Here I report calculated band gap, lattice parameter b and lattice parameter a for 12 crystals of space group I2_12_12_1. All values come from PBE calculations carried out in VASP 6.6.1.

| crystal | band gap (eV) | b (Å) | a (Å) |
|---|---|---|---|
| GaInAsN | 0.000 | 5.4261 | 5.378 |
| GaCuSeS | 0.342 | 5.5369 | 5.498 |
| GaCuTeS | 0.205 | 5.7650 | 5.708 |
| InCuSeS | 0.000 | 5.7202 | 5.717 |
| GaAuSeS | 0.000 | 5.8648 | 5.738 |
| GaAgSeS | 0.599 | 5.9930 | 5.812 |
| Zn3Sn2PbAs2P4 | 0.000 | 5.8437 | 5.841 |
| AlGaSbAs | 0.540 | 5.9901 | 5.985 |
| ZnCdTeSe | 0.683 | 6.1692 | 6.157 |
| GaInSbAs | 0.000 | 6.2074 | 6.206 |
| InAgAsCl | 0.159 | 6.7098 | 6.276 |
| HfSnS4 | 0.518 | 7.1563 | 7.141 |

Crystals with a larger lattice parameter a tend to have a larger lattice parameter b as well. An exception is found for InCuSeS and GaCuTeS: the lattice parameter a of InCuSeS is larger (5.717 Å against 5.708 Å), yet its lattice parameter b is smaller (5.7202 Å against 5.7650 Å). I find the largest lattice parameter a for HfSnS4 and the smallest for GaInAsN, at 7.141 Å and 5.378 Å respectively. Averaged over the 7 crystals that contain gallium, the lattice parameter a is 5.761 Å. The remaining crystals average 6.226 Å. The series GaCuSeS 5.498 Å, GaAgSeS 5.812 Å, GaAuSeS 5.738 Å shows a lattice parameter a that changes direction along the group.